Calculations with PBEsol+U, run in SIESTA 5.4.2, provide the volume per atom and band gap of the 14 crystals of three elements in the table below. The calculations do not produce the mean atomic mass. It follows from the formula.

```
crystal             volume per atom (Å³)  mean atomic mass (u)  band gap (eV)
HfSiO4 (P2_1/c)                    9.958                 45.10          3.018
Li6CdO4 (P4_2/nmc)                10.015                 19.82          2.745
CaTiO3 (R-3)                      12.151                 27.19          3.844
ZrTiO4 (Pmma)                     12.970                 33.85          2.384
NbVO5 (Cm)                        13.021                 31.98          1.661
CuReO4 (Fd-3m)                    13.583                 52.29          2.445
TaNbO5 (Pmm2)                     13.808                 50.55          1.722
TaNbO5 (Cm)                       13.834                 50.55          1.844
InCuO2 (P6_3/mmc)                 13.837                 52.59          0.354
BaCu2O2 (I4_1/amd)                16.211                 59.28          1.763
Ti2N2O (Cmc2_1)                   16.705                 27.95          2.195
Hf2N2O (I4/mmm)                   17.101                 80.20          1.806
Zr2N2O (I4/mmm)                   17.629                 45.29          1.483
TaNbO5 (I4mm)                     18.814                 50.55          1.139
```

The volume per atom ranges from 9.958 Å³ for HfSiO4 to 18.814 Å³ for TaNbO5 (I4mm). Crystals with a larger volume per atom mostly have a smaller band gap. Compare Ti2N2O with NbVO5: the volume per atom is 16.705 Å³ for Ti2N2O and 13.021 Å³ for NbVO5, while the band gap is 2.195 eV and 1.661 eV. So the crystal with the larger volume per atom here has the larger band gap. Another exception comes from Hf2N2O and InCuO2. The volume per atom of Hf2N2O is larger (17.101 Å³ versus 13.837 Å³), yet Hf2N2O has a larger band gap than InCuO2, with 1.806 eV compared with 0.354 eV.